**Elastic constant C13 and elastic constant C44 across crystals of three elements**

This table holds elastic constant C13 and elastic constant C44 for 7 crystals of three elements. The values come from MACE-MPA-0 calculations in MACE.

```
crystal	C13 (GPa)	C44 (GPa)
TiNb2N3 (P-3m1)	258	172.8
MnFeMo2 (P4/mmm)	170	88.5
HfNiSi2 (P4/mmm)	145	79.3
Mn2Co3Pd3 (P-4m2)	130	94.3
MnCdO2 (R-3m)	100	42.1
Zr3Si3N8 (R3)	76	57.1
SiSn3Pb2 (P3m1)	27	8.9
```

TiNb2N3 has the highest elastic constant C44 in the table (172.8 GPa), and SiSn3Pb2 has the lowest (8.9 GPa). Where the elastic constant C13 is higher, the elastic constant C44 is mostly higher as well. One exception: MnFeMo2 has a higher elastic constant C13 than Mn2Co3Pd3 (170 GPa against 130 GPa), while its elastic constant C44 is lower (88.5 GPa against 94.3 GPa). Mean elastic constant C44: 48.4 GPa for the 3 crystals that contain silicon, 99.4 GPa for the rest.